I computed degree of spin polarisation near the Fermi level and density of states near the Fermi level for 6 crystals that contain palladium with PBE, using GPAW 26.7.0. The results are in the table.

```
crystal             degree of spin polarisation (%)  DOS within 0.2 eV of the Fermi level (states/eV per atom)
CoNiPd (P-6m2)                                77.75                                                        1.3
Ni3Pd5 (Cmm2)                                 76.33                                                        1.6
FePd (WC type)                                71.04                                                        1.0
Co3Pd (P-6m2)                                 69.74                                                        1.0
MnFeNi3Pd3 (P-4m2)                            53.07                                                        0.7
MnPdAs (P-62m)                                13.64                                                        0.4
```

Crystals with a higher density of states near the Fermi level mostly have a higher degree of spin polarisation near the Fermi level too. Ni3Pd5 and CoNiPd go against this. Ni3Pd5 has the higher density of states near the Fermi level (1.6 states/eV per atom against 1.3 states/eV per atom), yet its degree of spin polarisation near the Fermi level is lower: 76.33 % against 77.75 %.